## A table of minimum direct gaps for crystals of four elements

We calculated the minimum direct gaps of 6 crystals of four elements with rev-vdW-DF2, using CP2K 2026.2, and collect the results here. Before these calculations, all structures had been relaxed with rVV10. Only the mean atomic mass is not a calculated result. It is obtained from the chemical formula.

| crystal | structure | minimum direct gap (eV) | mean atomic mass (u) |
|---|---|---|---|
| Al2B2AsN3 | Pmm2 | 1.24 | 24 |
| Pt2Sn2Se5S3 | Pm | 0.95 | 93 |
| WMoTe2S2 | P3m1 | 1.17 | 100 |
| Ge4SnTe4Se | R3m | 0.54 | 100 |
| GeSb2Te2Se2 | R3m | 0.42 | 104 |
| WMo3Te6Se2 | P3m1 | 0.87 | 116 |

- On the whole, a larger minimum direct gap goes with a lower mean atomic mass, but not in every case.
- Compare WMoTe2S2 and Pt2Sn2Se5S3. The minimum direct gap is larger for WMoTe2S2 (1.17 eV against 0.95 eV), but the mean atomic mass of WMoTe2S2 is higher (100 u against 93 u), contrary to the trend.
- The minimum direct gap spans from 0.42 eV for GeSb2Te2Se2 to 1.24 eV for Al2B2AsN3.